Minimum direct gaps across crystals that contain nitrogen, computed values

The values in the table are computed ones: the minimum direct gaps of 14 crystals that contain nitrogen, from AM05 runs in VASP 6.6.1. We did not relax the structures with the same method. They had been relaxed with r2SCAN before these calculations. We list the mean atomic mass as well, but it is fixed by the formula and not computed in these runs.

| crystal | minimum direct gap (eV) | mean atomic mass (u) |
|---|---|---|
| Hf3N2O3 (Cmcm) | 3.36 | 76 |
| GeN2 (Pa-3) | 3.02 | 34 |
| Y2C3N6 (C2/m) | 2.63 | 27 |
| CuCSN (P6_3mc) | 2.42 | 30 |
| TaNO (P2_1/c) | 2.11 | 70 |
| YScIn2N4 (R-3m) | 1.87 | 52 |
| Zr3Ge3N8 (R-3m) | 1.48 | 43 |
| Al5AsP3N (Imm2) | 1.15 | 32 |
| Ge3Sn3N8 (R-3m) | 1.03 | 49 |
| Ge3Sn3N8 (C2) | 0.71 | 49 |
| YSc4InN6 (Cm) | 0.50 | 39 |
| YSc4GaN6 (Cm) | 0.36 | 35 |
| GaInN2 (R3m) | 0.24 | 53 |
| YSc4AlN6 (Cm) | 0.17 | 32 |

The mean atomic mass does not follow the minimum direct gap in any clear way across these crystals. The series YSc4AlN6 0.17 eV, YSc4GaN6 0.36 eV, YSc4InN6 0.50 eV replaces one element by the one below it in its group, and the minimum direct gap goes up every time.